### Band gap and refractive index, computed for crystals of three elements

Listed here are 18 crystals of three elements with their band gap and refractive index. The values come from calculations with LDA, run in VASP 6.6.1. Structural relaxation preceded these calculations and was done with PBEsol.

\begin{tabular}{lrr}
\hline
crystal & band gap (eV) & long-wavelength refractive index \\
\hline
CaMgF4 (P4/mmm) & 6.090 & 1.50 \\
Cs2PdF6 (Fm-3m) & 2.140 & 1.55 \\
K4BrCl3 (Pm-3m) & 4.579 & 1.58 \\
K2BrCl (P4/mmm) & 4.382 & 1.59 \\
K4Br3Cl (Pm-3m) & 4.235 & 1.61 \\
Tl2SiF6 (Fm-3m) & 4.658 & 1.64 \\
K4Br3Cl (Im-3m) & 3.919 & 1.72 \\
Rb4Br3Cl (Im-3m) & 3.979 & 1.72 \\
Cs4Br3Cl (Im-3m) & 4.373 & 1.78 \\
Li8TeS3 (Pm-3m) & 2.332 & 2.07 \\
Mg2SeS (P-4m2) & 2.623 & 2.11 \\
TaSbO5 (Amm2) & 1.171 & 2.18 \\
Si5GeN8 (I-4) & 3.536 & 2.20 \\
Li8Te3S (Pm-3m) & 2.250 & 2.20 \\
AlBN2 (P3m1) & 4.044 & 2.21 \\
Al2AsP (R3m) & 1.258 & 2.99 \\
Al3As2P (P3m1) & 1.275 & 3.03 \\
Al5As4P (Imm2) & 1.310 & 3.06 \\
\hline
\end{tabular}

- In most cases, a crystal whose band gap is larger has a lower refractive index.
- Cs4Br3Cl runs against this tendency: its band gap of 4.373 eV is larger than that of Cs2PdF6 (2.140 eV), yet its refractive index, 1.78, is higher than the 1.55 of Cs2PdF6.
- In the comparison of AlBN2 with Li8TeS3, too, the tendency does not hold. With 4.044 eV, AlBN2 has the larger band gap of the two (Li8TeS3: 2.332 eV), yet its refractive index of 2.21 is higher than the 2.07 found for Li8TeS3.
- Between CaMgF4, at 1.50, and Al5As4P, at 3.06, lie all other refractive indices of the table.
- Averaged over the 3 crystals that contain phosphorus, the refractive index is 3.03, against 1.84 for the rest.